Listing of maximum zone-centre phonon frequency without LO shift, volume per atom and band gap for crystals that contain oxygen

All values below come from r2SCAN calculations in the unnamed code and give the maximum zone-centre phonon frequency without LO shift, volume per atom and band gap of 16 crystals that contain oxygen.

```
crystal,structure,"max. phonon at Γ, no LO shift (cm⁻¹)",volume per atom (Å³),band gap (eV)
HfO2,I4_1/amd,654.55,14.0,5.025
YbO,rock salt,289.50,13.6,0.000
HfSi2SnO8,Cmmm,872.39,10.0,3.630
YHO2,Pmn2_1,3092.08,11.6,5.426
HfTiPb2O6,I4mm,816.17,13.4,2.641
NbInO4,C2/m,895.85,14.3,3.990
Ba2TaBiO6,Fm-3m,809.23,15.9,3.011
HfTiSn2O6,I4mm,830.61,13.7,1.821
Mg3ZnGe2O8,R-3m,768.00,10.1,3.179
ZrO2,rutile,777.67,12.9,4.128
ScAlSb2O6,R3m,760.45,13.0,3.716
NbAlO4,Pbcn,857.45,10.0,3.201
ZrTiPb2O6,I4/m,797.28,13.1,2.468
LaTaO4,P2/c,793.07,13.8,4.442
MgO,R-3m,710.98,9.4,4.986
SrGe2PbO6,P4/mmm,692.73,11.2,0.611
```

The table shows no consistent connection between band gap and maximum zone-centre phonon frequency without LO shift. Averaged over the 3 crystals that contain lead, the band gap is 1.907 eV. The others average 3.581 eV. The largest band gap belongs to YHO2 (5.426 eV), the smallest to YbO (0.000 eV).